# Calculated change in volume per atom and distance to the site's neighbours of point defects in crystals that contain sulfur

I used UPET 0.3.1 with PET-OMAD-S+D3(BJ) to calculate the change in volume per atom and distance to the site's neighbours of 9 point defects in crystals that contain sulfur, and the table lists the results.

```
crystal,crystal structure,defect,change in volume (%),mean distance to neighbours (Å)
WMoSe2S2,P3m1,"N-doped, cell of 36 atoms",-0.8,2.003
Zn3Cd2Se4S,R3m,"Mg-doped, cell of 40 atoms",-0.5,2.446
WSeS,P-6m2,"Mo-doped, cell of 24 atoms",-0.2,2.398
Cu2ZnSnS4,I-42m,"Ga-doped, cell of 32 atoms",0.5,2.294
MoS2,P6_3/mmc,6.25% As,0.6,2.538
WMo3S8,P-6m2,4.17% Br,0.8,2.567
Mg2SeS,R3m,"Br-doped, cell of 32 atoms",1.0,2.689
MoSeS,P6_3mc,"12.5% I, +1.5% biaxial strain in the (0001) plane",1.1,2.721
Bi2S2O,P4/nmm,12.5% Te,4.8,2.947
```

As a tendency, the distance to the site's neighbours and the change in volume per atom rise together: the crystals whose distance to the site's neighbours is larger are mostly those whose change in volume per atom is larger. The tendency does not hold for Mg-doped Zn3Cd2Se4S and Ga-doped Cu2ZnSnS4. The distance to the site's neighbours is 2.446 Å for Mg-doped Zn3Cd2Se4S and 2.294 Å for Ga-doped Cu2ZnSnS4, so it is larger for Mg-doped Zn3Cd2Se4S, whereas the change in volume per atom of Mg-doped Zn3Cd2Se4S (-0.5 %) is smaller than that of Ga-doped Cu2ZnSnS4 (0.5 %). The distance to the site's neighbours is largest for Bi2S2O with 12.5% Te and smallest for N-doped WMoSe2S2, with values of 2.947 Å and 2.003 Å.